We used SevenNet 0.13.0 with SevenNet-l3i5 to calculate the Debye temperature, longitudinal speed of sound, bulk modulus and formation energy of 13 crystals of space group Imma. The table shows the values.

```
crystal,elastic Debye temperature (K),longitudinal speed of sound (km/s),bulk modulus (GPa),formation energy (eV/atom)
TiVC2,846.66,9.326,253,-0.6733
ScAlO3,691.23,8.659,199,-3.1913
MgZnGeO4,584.62,7.196,161,-1.9146
ZnAlInO4,529.18,6.769,160,-2.0062
CoIrMo,383.95,5.377,262,-0.0718
CoRh,405.36,5.258,182,0.1004
BaYO3,330.28,5.164,94,-2.7179
TaCoIr,316.74,5.021,303,-0.3909
MnCoIr,354.55,4.662,160,0.2157
NaSnS2,293.43,4.458,44,-0.7181
BaSrCl2F2,239.39,3.910,40,-3.2907
K2Mg2SbAs,214.34,3.643,23,-0.6405
VSbSe4,162.71,2.922,31,-0.3929
```

In general, a higher longitudinal speed of sound goes with a higher bulk modulus, with some exceptions. An exception is MgZnGeO4. Its longitudinal speed of sound is higher than that of TaCoIr (7.196 km/s against 5.021 km/s), but its bulk modulus is lower: 161 GPa against 303 GPa.